We calculated the band gap and electron affinity of 9 films with (110) faces. The method was PBE, and the program was CP2K 2026.2. We did not relax the structures again. They had been relaxed with PBEsol before.

| crystal | crystal structure | film | band gap (eV) | electron affinity (eV) |
|---|---|---|---|---|
| TaBO4(110) | I4_1/amd | 8.8 Å | 3.389 | 4.7 |
| YAl2N3(110) | Cmc2_1 | 15.0 Å | 2.196 | 1.5 |
| GaN(110) | zinc blende | 6.4 Å | 1.657 | 4.2 |
| CdTe(110) | zinc blende | 9.2 Å | 1.655 | 3.6 |
| ScAlN2(110) | P4/mmm | 6.4 Å | 1.322 | 2.3 |
| LiVF4(110) | I4_1/a | 6.9 Å | 0.952 | 4.1 |
| YSc2N3(110) | I4/mmm | 4.6 Å | 0.351 | 2.5 |
| Sn4Pb2Te3Se3(110) | P2/m | 11.3 Å | 0.232 | 4.3 |
| ReMoTe2S2(110) | Imm2 | 10.0 Å | 0.183 | 4.5 |

In this table, the electron affinity and the band gap show no clear relation. The band gap ranges from 0.183 eV for ReMoTe2S2(110) to 3.389 eV for TaBO4(110). Of the crystals here, 3 contain tellurium. For them the mean band gap is 0.690 eV, against 1.645 eV for the others.